# Antimony-doped crystals compared by substitution energy, density of states near the Fermi level and distance to the site's neighbours

Here 9 antimony-doped crystals are set side by side by their substitution energy, density of states near the Fermi level and distance to the site's neighbours. Every value was computed with r2SCAN using the unnamed plane-wave code.

```
crystal      crystal structure                      defect  substitution energy (eV)  DOS within 0.4 eV of the Fermi level (states/eV per atom)  mean distance to neighbours (Å)
Cu2PS4                   I-42m  Sb-doped, cell of 56 atoms                      1.05                                                        0.7                            2.366
Zr5Si3                P6_3/mcm  Sb-doped, cell of 48 atoms                      0.35                                                        0.5                            3.005
Zr2TaNb5N5                Pmm2  Sb-doped, cell of 26 atoms                      4.31                                                        0.5                            2.465
Si2GeC                    P3m1  Sb-doped, cell of 36 atoms                      1.85                                                        0.2                            2.459
MoP2                    Cmc2_1  Sb-doped, cell of 36 atoms                      1.64                                                        0.2                            2.400
Sn4As3                    R-3m  Sb-doped, cell of 28 atoms                      0.28                                                        0.3                            3.016
Zr3Ti3SiGe2              P-62m  Sb-doped, cell of 54 atoms                      0.08                                                        0.6                            2.879
Ti6SiGe2                 P-62m  Sb-doped, cell of 54 atoms                      1.39                                                        0.6                            2.690
Hf5Si3                P6_3/mcm  Sb-doped, cell of 32 atoms                      0.91                                                        0.5                            2.964
```

At one end of the range stands Sb-doped Zr2TaNb5N5, whose substitution energy of 4.31 eV is the highest here. At the other end is Sb-doped Zr3Ti3SiGe2, with 0.08 eV. In most cases, the crystals with the higher substitution energy turn out to be the ones with the smaller distance to the site's neighbours. The comparison between Sb-doped Zr2TaNb5N5 and Sb-doped Cu2PS4 breaks the pattern. The substitution energy is 4.31 eV for Sb-doped Zr2TaNb5N5 and 1.05 eV for Sb-doped Cu2PS4, but the distance to the site's neighbours of Sb-doped Zr2TaNb5N5, 2.465 Å, is larger than the 2.366 Å found for Sb-doped Cu2PS4. The same kind of departure appears for Sb-doped Zr5Si3 and Sb-doped Zr3Ti3SiGe2. Here Sb-doped Zr5Si3 is the crystal with the higher substitution energy, at 0.35 eV rather than 0.08 eV, but its distance to the site's neighbours, 3.005 Å, is larger than the 2.879 Å of Sb-doped Zr3Ti3SiGe2. The defect energies assume neutral defects and atoms that are exchanged with the pure elements.